**Table of mean nearest-neighbour distance, band gap and formation energy for crystals that contain chlorine**

For 11 crystals that contain chlorine, the mean nearest-neighbour distance, band gap and formation energy were calculated with PBE using VASP. The values are given below.

\begin{tabular}{lrrr}
\hline
crystal & mean nearest-neighbour distance (Å) & band gap (eV) & formation energy (eV/atom) \\
\hline
CsKNClO8 (I-4m2) & 1.7045 & 0.0 & -0.412 \\
Pd2NCl (P4\_2) & 1.9915 & 0.0 & 0.334 \\
Li4AgCl5 (Immm) & 2.5620 & 2.8 & -1.548 \\
In7CCl12 (R-3) & 2.6024 & 0.0 & -0.715 \\
Rb2WCl6 (Fm-3m) & 2.6586 & 0.0 & -1.363 \\
CsAgAuCl3 (Ama2) & 2.6603 & 2.0 & -0.875 \\
SnPbPCl (P2/m) & 2.9186 & 0.0 & -0.410 \\
Cs2InBiCl6 (Fm-3m) & 3.0252 & 1.4 & -1.446 \\
NaCl (CsCl type) & 3.0306 & 4.0 & -1.678 \\
CsRbSn2Cl6 (P4/mmm) & 3.0335 & 1.0 & -1.447 \\
Cs4PbCl6 (R-3c) & 3.1647 & 4.3 & -1.814 \\
\hline
\end{tabular}

A larger mean nearest-neighbour distance mostly goes together with a lower formation energy in this table. Exceptions exist, such as SnPbPCl compared with Li4AgCl5. The mean nearest-neighbour distance of SnPbPCl (2.9186 Å) is larger than that of Li4AgCl5 (2.5620 Å), but its formation energy (-0.410 eV/atom) is higher than -1.548 eV/atom. The smallest mean nearest-neighbour distance is obtained for CsKNClO8 (1.7045 Å) and the largest mean nearest-neighbour distance for Cs4PbCl6 (3.1647 Å).